### Table of density and band gap for crystals that contain antimony

Calculated density and band gap are given here for 9 crystals that contain antimony. The method is LDA, and the program is CP2K 2026.2. The mean atomic mass is taken from the formula, not from the calculations.

\begin{tabular}{lrrr}
\hline
crystal & density (g/cm³) & band gap (eV) & mean atomic mass (u) \\
\hline
Sb3AsTe4Se2 (R3m) & 6.6 & 0.0 & 110.85 \\
AlSb2AsTe5 (P3m1) & 6.4 & 0.0 & 109.27 \\
In2SbP (P4mm) & 6.5 & 0.0 & 95.59 \\
MnSbSe2I (C2/m) & 6.1 & 0.4 & 92.31 \\
In4SbAsP2 (R3m) & 5.4 & 0.0 & 89.74 \\
Ga4Sb2PN (I-4) & 5.8 & 0.3 & 70.92 \\
Al5Sb3As2 (Imm2) & 4.2 & 1.0 & 65.00 \\
B4SbAs2P (P-42m) & 5.2 & 0.9 & 43.23 \\
NaSbO3 (R-3) & 5.0 & 2.6 & 38.55 \\
\hline
\end{tabular}

A larger band gap mostly goes with a lower mean atomic mass. This is a tendency, not a strict rule. One exception is MnSbSe2I. Its band gap of 0.4 eV exceeds the 0.0 eV of In4SbAsP2. Its mean atomic mass, 92.31 u, is nevertheless higher than the 89.74 u of In4SbAsP2. LDA tends to give band gaps below the measured values. Calculations of this kind do not show whether all of these crystals can be made. Some of them exist only on paper.